### The volume per atom, longitudinal speed of sound and minimum optical phonon frequency of crystals of space group P2_1

This table covers 9 crystals of space group P2_1. Its columns show the volume per atom, longitudinal speed of sound and minimum optical phonon frequency. Each value is the result of a calculation with PET-MAD-S 1.6, done in UPET.

```
crystal,volume per atom (Å³),longitudinal speed of sound (km/s),min. optical phonon at Γ (cm⁻¹)
Pt2PN3,11.0,5.992,136.53
Ru2SiGe,13.8,5.214,114.38
W2Mo2BP,14.0,6.060,97.64
Pd2SiGe,15.2,3.417,63.12
Pt2BiN3,15.6,3.502,46.02
SiGe5,20.4,4.761,61.78
LiAgGeS3,21.4,4.126,37.86
Ge5Pb,23.4,3.555,37.65
KAgGeS3,25.5,3.091,27.06
```

At the top for longitudinal speed of sound stands W2Mo2BP, with 6.060 km/s. At the bottom stands KAgGeS3, with 3.091 km/s. As a rule, the minimum optical phonon frequency goes up with the longitudinal speed of sound. It is a tendency, not a law. The tendency does not hold for LiAgGeS3 and Pd2SiGe. With 4.126 km/s against 3.417 km/s, LiAgGeS3 has the higher longitudinal speed of sound, but with 37.86 cm⁻¹ against 63.12 cm⁻¹, its minimum optical phonon frequency is lower. On average, the longitudinal speed of sound is 4.027 km/s for the 6 crystals that contain germanium, and 5.185 km/s for the others.